## Calculated mean nearest-neighbour distance and ionisation energy of single layers

For 12 single layers, the table gives the mean nearest-neighbour distance and ionisation energy as calculated with PBEsol in the unnamed code.

```
crystal	mean nearest-neighbour distance (Å)	ionisation energy (eV)
LuYCl6	2.58	8.286
Hf2SeS3	2.55	5.930
AlInSe2	2.55	5.318
Ga6Te4SeS	2.48	5.230
MgZnBr4	2.62	7.119
SnPbO2	2.21	4.713
BaIF	2.93	6.836
HfSe2	2.68	6.343
WMoSe2S2	2.43	5.497
SnSb2Te4	3.04	4.859
ThTe3	2.98	5.540
As2Te3	2.71	4.755
```

The ionisation energy does not follow the mean nearest-neighbour distance in any recognisable way within this table. For LuYCl6 and AlInSe2, the mean nearest-neighbour distance is almost the same (2.58 Å and 2.55 Å), while the ionisation energy is 8.286 eV for the first and 5.318 eV for the second. Taking the 4 crystals that contain tellurium as a group, their mean ionisation energy is 5.096 eV, against 6.255 eV for all others.